For 9 crystals that contain ruthenium I ran PBE calculations in CP2K 2026.2. The table shows the resulting Fermi velocity and maximum atomic spin moment. All geometries had been relaxed with PBEsol before I ran these calculations. The average atomic mass is fixed by the formula, so it doesn't depend on the calculations.

```
crystal            mean Fermi velocity (×10⁵ m/s)  max. spin moment of an atom (μB)  mean atomic mass (u)
CrInCuRu (P4mm)                              2.24                              0.00                 82.86
TaRu2W (Heusler)                             2.89                              0.31                141.73
CoRu3 (P-6m2)                                4.88                              1.32                 90.54
Co2Ru (CdI2 type)                            3.44                              1.52                 72.98
CoRhRu (P3m1)                                3.96                              1.53                 87.64
VRuGe2 (Heusler)                             5.09                              2.58                 74.32
VFeRu2 (Heusler)                             3.20                              3.04                 77.23
MnRu2Si (Heusler)                            3.07                              3.09                 71.29
MnRu2Ge (Heusler)                            3.10                              3.24                 82.43
```

I get the highest Fermi velocity for VRuGe2, 5.09 ×10⁵ m/s, and the lowest Fermi velocity for CrInCuRu, 2.24 ×10⁵ m/s. The Fermi velocity tells you little about the maximum atomic spin moment in this table. I don't see a consistent pattern. I get a mean Fermi velocity of 4.09 ×10⁵ m/s for the 3 crystals that contain cobalt and 3.27 ×10⁵ m/s for all others.